## Computed band gaps of crystals of space group I4/m

Gathered in the table are 6 crystals of space group I4/m, together with their band gaps as calculated with FLEUR using PW91. The geometries entering these calculations stem from an earlier relaxation with PBE. The mean atomic mass given in the table is not a calculated result but follows directly from the chemical formula.

| crystal | mean atomic mass (u) | band gap (eV) |
|---|---|---|
| Ti5CN4 | 30.74 | 0.000 |
| Na4IrO4 | 38.69 | 0.432 |
| Ba2CaTeO6 | 53.83 | 3.095 |
| Sr2PtTeO6 | 59.39 | 0.166 |
| Ba2CaWO6 | 59.46 | 2.909 |
| Hf5CN4 | 96.05 | 0.000 |

No consistent connection between the band gap and the mean atomic mass emerges from these data. Band gaps obtained with PW91 generally fall below the measured values.